Crystals of space group P4/mmm that contain oxygen: elastic constant C33, transverse speed of sound and mean nearest-neighbour distance

The table lists elastic constant C33, transverse speed of sound and mean nearest-neighbour distance for 8 crystals of space group P4/mmm that contain oxygen. All values were calculated at the SevenNet-0 level with SevenNet.

```
crystal     C33 (GPa)  transverse speed of sound (km/s)  mean nearest-neighbour distance (Å)
NaPbO2          274.1                              2.50                                 2.28
SrNb2PbO6       309.8                              2.91                                 2.20
Ba2ZrRuO6       256.8                              3.36                                 2.22
KLaHf2O6        340.8                              3.43                                 2.22
Sr2NbSnO6       276.3                              3.49                                 2.22
BaSr2Hf3O9      324.1                              3.55                                 2.24
SrCaHf2O6       338.4                              3.62                                 2.23
KNaTa2O6        410.1                              3.99                                 2.16
```

Where the elastic constant C33 is higher, the transverse speed of sound is usually higher too. Compare KLaHf2O6 (elastic constant C33 340.8 GPa, transverse speed of sound 3.43 km/s) with BaSr2Hf3O9 (elastic constant C33 324.1 GPa, transverse speed of sound 3.55 km/s). Here the crystal with the higher elastic constant C33 has the lower transverse speed of sound.